For 8 crystals of space group I-42m that contain sulfur, the table reports density, lattice parameter a and formation energy. All entries come from PET-MAD-S 1.6 calculations run in UPET.

```
crystal    density (g/cm³)  a (Å)  formation energy (eV/atom)
Na2SrPbS4            3.725  7.353                     -1.2130
Na2SrSnS4            3.112  7.304                     -1.3720
Na2SrGeS4            2.885  7.171                     -1.3753
Na2SrSiS4            2.568  7.108                     -1.5160
Mg2GaAgS4            3.324  5.737                     -1.1661
Mg2GaAuS4            4.200  5.704                     -1.0707
TaCu3S4              5.566  5.312                     -0.6697
ZnAu2SiS4            6.285  5.235                     -0.4109
```

Sorting by formation energy shows a tendency: the higher the formation energy, the higher the density, with some departures. For Mg2GaAgS4 (formation energy -1.1661 eV/atom, density 3.324 g/cm³) and Na2SrPbS4 (formation energy -1.2130 eV/atom, density 3.725 g/cm³), the tendency fails: the higher formation energy belongs to Mg2GaAgS4, yet its density is lower. Among all entries, ZnAu2SiS4 shows the highest formation energy (-0.4109 eV/atom) and Na2SrSiS4 the lowest (-1.5160 eV/atom). The 4 crystals that contain sodium have a mean formation energy of -1.3691 eV/atom, the others one of -0.8293 eV/atom.